We look at the band gap, shear modulus, density and longitudinal speed of sound of 9 crystals that contain potassium. The numbers are calculated, not measured. The method is PBEsol, and the program is VASP 6.6.1. Measured band gaps are usually larger than those from PBEsol.

```
crystal,structure,band gap (eV),shear modulus (GPa),density (g/cm³),longitudinal speed of sound (km/s)
K4I3F,Pm-3m,3.7,7,2.9,2.77
KLiS,P4/nmm,3.1,19,2.1,5.22
K3NaH4,Pm-3m,2.1,12,1.5,4.71
K2PtCl4,P4/mmm,1.8,8,3.5,2.70
K2PtIBr3,Amm2,1.2,6,4.4,2.15
K4Br3F,Pm-3m,4.2,9,2.7,3.30
RbKTe,half-Heusler,2.0,6,3.0,2.70
CsKH2,P4/mmm,1.8,9,2.7,2.96
K4IBr3,Pm-3m,4.1,7,2.9,2.89
```

Crystals with a higher longitudinal speed of sound mostly have a higher shear modulus as well. This is a tendency, not a strict rule. One exception is K4I3F against K2PtCl4. K4I3F has the higher longitudinal speed of sound (2.77 km/s against 2.70 km/s). Yet its shear modulus is lower: 7 GPa against 8 GPa. Split the table into two groups. The 3 crystals that contain iodine average 7 GPa in shear modulus. The rest average 10 GPa.